# Work function and density of states near the Fermi level across sheets that contain tellurium

For 8 sheets that contain tellurium, the work function and density of states near the Fermi level given here were computed with rev-vdW-DF2, using CP2K 2026.2. Structural relaxation was done separately, with PBE+D3(BJ), prior to the calculations reported here.

| crystal | form | work function (eV) | DOS within 0.2 eV of the Fermi level (states/eV per atom) |
|---|---|---|---|
| NbWTe4 | 4 layers | 5.069 | 0.513 |
| WMo3Te7Se | 2 layers | 4.425 | 0.304 |
| MoTe2 | 3 layers | 4.498 | 0.318 |
| Hf2Te2SeS | single layer | 4.982 | 0.177 |
| WTe2 | 2 layers | 4.437 | 0.188 |
| HfTeSe | 2 layers | 5.012 | 0.185 |
| ZrHfTe2Se2 | single layer | 4.862 | 0.204 |
| WMoTe4 | single layer | 3.736 | 0.180 |

No consistent pattern links the density of states near the Fermi level to the work function among these crystals. A mean density of states near the Fermi level of 0.189 states/eV per atom is found for the 3 crystals that contain hafnium, compared with 0.301 states/eV per atom for all other entries.